### Calculated minimum direct gap and lattice parameter a of crystals of space group P4mm

Given below: minimum direct gap and lattice parameter a of 8 crystals of space group P4mm. All values were calculated with r2SCAN+D3(BJ), using GPAW.

```
crystal     minimum direct gap (eV)  a (Å)
MgTiO3                         3.72   3.69
MgHfO3                         2.99   3.97
MgSnO2                         2.48   3.81
ZnSnO2                         2.22   3.82
MgTiS3                         1.74   4.69
MgTiSe3                        1.29   4.94
K2Ag2TeSe                      1.11   4.60
Na2Ag2TeSe                     0.66   4.33
```

Crystals with a larger lattice parameter a mostly have a smaller minimum direct gap. MgTiS3 and Na2Ag2TeSe go against this. MgTiS3 has the larger lattice parameter a (4.69 Å against 4.33 Å), yet its minimum direct gap is larger: 1.74 eV against 0.66 eV. Average lattice parameter a of the 4 crystals that contain oxygen: 3.82 Å. Of the others: 4.64 Å.